The bulk modulus and elastic constant C11 of 21 crystals of space group R-3m are given in the table below. None of these values is measured: each was calculated with PBEsol in the unnamed plane-wave code.

\begin{tabular}{lrr}
\hline
crystal & bulk modulus (GPa) & C11 (GPa) \\
\hline
ZrW3C4 & 347.8 & 578.11 \\
HfSi5N8 & 266.2 & 556.03 \\
Nb2Fe3Mo & 257.6 & 411.22 \\
Al4GaN5 & 257.4 & 588.59 \\
Ga3AlN4 & 240.4 & 510.10 \\
ScAlN2 & 231.7 & 470.00 \\
Nb2V3Mo & 210.6 & 289.47 \\
V2AlC & 174.5 & 343.43 \\
Ti2Ni3S2 & 149.2 & 211.47 \\
Ga4C3 & 147.7 & 323.23 \\
GaIn3Cd2O8 & 145.6 & 227.85 \\
LaAgO2 & 101.7 & 153.42 \\
Lu4Zn2CuIr & 95.3 & 162.42 \\
Sr3P2O8 & 94.5 & 153.01 \\
Sc2AsSe & 89.7 & 163.24 \\
Zn2InN & 84.2 & 164.91 \\
Ge2SeS & 68.8 & 132.60 \\
Mg8Te3Se4S & 59.2 & 111.07 \\
Pb6As3P & 44.3 & 56.08 \\
Sn2TeS3 & 37.5 & 59.15 \\
ZrSn3Se8 & 31.9 & 56.40 \\
\hline
\end{tabular}

In most cases a higher elastic constant C11 goes with a higher bulk modulus. One exception concerns Zn2InN and LaAgO2. The elastic constant C11 is higher for Zn2InN (164.91 GPa) than for LaAgO2 (153.42 GPa), while the bulk modulus of Zn2InN, at 84.2 GPa, is lower than that of LaAgO2, at 101.7 GPa. Likewise, Al4GaN5 has a higher elastic constant C11 than HfSi5N8 (588.59 GPa and 556.03 GPa respectively), but the bulk modulus of Al4GaN5 is lower, with 257.4 GPa against 266.2 GPa. ZrW3C4 comes out with the highest bulk modulus in the table, 347.8 GPa, whilst ZrSn3Se8 has the lowest bulk modulus, 31.9 GPa.